Table of mean nearest-neighbour distance and density for crystals that contain nickel

For 6 crystals that contain nickel, this entry gives mean nearest-neighbour distance and density as obtained from r2SCAN calculations in VASP 6.6.1. Mean atomic masses in the table come directly from the formulas, not from the calculations.

```
crystal,structure,mean nearest-neighbour distance (Å),mean atomic mass (u),density (g/cm³)
NiPd,CsCl type,2.563,83,10.57
FeNi6Pd,P4/mmm,2.480,64,9.45
NiCu5Sn2,Pmm2,2.600,77,9.26
Al4Ni2RhIr,Pmm2,2.500,65,8.56
NiSe,NiAs type,2.485,69,7.53
Ni4Si3Sn,Pmm2,2.360,55,7.16
```

A larger mean nearest-neighbour distance goes, on the whole, with a higher mean atomic mass. Against the trend, NiCu5Sn2 combines a larger mean nearest-neighbour distance than NiPd (2.600 Å versus 2.563 Å) with a lower mean atomic mass (77 u versus 83 u).